# Crystals of space group I4/mmm that contain silicon: calculated density of states near the Fermi level and lattice parameter a

Calculated values of the density of states near the Fermi level and lattice parameter a are reported for 9 crystals of space group I4/mmm that contain silicon. Quantum ESPRESSO was used throughout, with LDA as the method. The values of the mean atomic mass follow from the formula of each crystal and are not computed quantities.

```
crystal   DOS within 0.2 eV of the Fermi level (states/eV per atom)  mean atomic mass (u)  a (Å)
YPd2Si2                                                        0.49                    72   4.07
LaNi2Si2                                                       0.80                    62   4.04
ScCu2Si2                                                       0.23                    46   3.73
SrCo2Si2                                                       0.42                    52   3.86
CaRh2Si2                                                       0.31                    60   4.02
ScCo2Si2                                                       0.48                    44   3.69
CaNi2Si2                                                       0.57                    43   3.90
YRu2Si2                                                        0.51                    69   4.11
NiSi2                                                          0.52                    38   3.27
```

The largest lattice parameter a in the table is found for YRu2Si2 (4.11 Å), and the smallest for NiSi2 (3.27 Å). Crystals with a higher mean atomic mass tend to have a larger lattice parameter a as well. Contrary to this tendency, ScCu2Si2 has a higher mean atomic mass than CaNi2Si2 (46 u against 43 u), while its lattice parameter a is smaller (3.73 Å against 3.90 Å).